### Table of heat capacity at 300 K, lattice thermal conductivity at 300 K and density for crystals that contain selenium

The heat capacity at 300 K, lattice thermal conductivity at 300 K and density of 15 crystals that contain selenium were calculated with PBEsol in VASP and are tabulated below.

| crystal | structure | isobaric heat capacity at 300 K (J/(K·mol of atoms)) | lattice thermal conductivity at 300 K (W/(m K)) | density (g/cm³) |
|---|---|---|---|---|
| Be4TeSe3 | P-43m | 20.10 | 55.2 | 4.6 |
| ZnBeSe2 | P-4m2 | 22.03 | 22.9 | 4.9 |
| BeCdSeS | P3m1 | 22.33 | 12.8 | 4.7 |
| CaSe | P6_3/mmc | 24.00 | 11.5 | 3.2 |
| ZnCdSeS | P3m1 | 23.55 | 10.0 | 5.1 |
| BeCdTeSe | Pmm2 | 22.78 | 9.3 | 5.5 |
| InCuSe2 | I-42d | 23.99 | 7.7 | 5.8 |
| ZnCdSe2 | P-4m2 | 23.95 | 7.2 | 5.5 |
| ZnCdTeSe | Pmm2 | 24.17 | 5.7 | 5.7 |
| Cd2TeSe | I-42d | 24.26 | 4.7 | 5.8 |
| NaLi7Se4 | P-43m | 22.79 | 4.4 | 2.9 |
| Bi2SeO2 | I4/mmm | 23.14 | 2.5 | 9.6 |
| MgCdSe2 | R-3m | 24.79 | 1.7 | 5.7 |
| CdHgTeSe | Pmm2 | 24.35 | 1.4 | 6.9 |
| MgPb2Se3 | P-3m1 | 25.08 | 1.2 | 7.3 |

Of the crystals listed, Be4TeSe3 has the highest lattice thermal conductivity at 300 K (55.2 W/(m K)) and MgPb2Se3 the lowest lattice thermal conductivity at 300 K (1.2 W/(m K)). Heat capacity at 300 K and lattice thermal conductivity at 300 K tend to move in opposite directions, a higher heat capacity at 300 K mostly going with a lower lattice thermal conductivity at 300 K.

Although the heat capacity at 300 K of CaSe is higher than that of NaLi7Se4 (24.00 J/(K·mol of atoms) against 22.79 J/(K·mol of atoms)), its lattice thermal conductivity at 300 K is higher (11.5 W/(m K) against 4.4 W/(m K)). Averaged over the 4 crystals that contain beryllium, the lattice thermal conductivity at 300 K is 25.1 W/(m K), compared with 5.3 W/(m K) for the rest.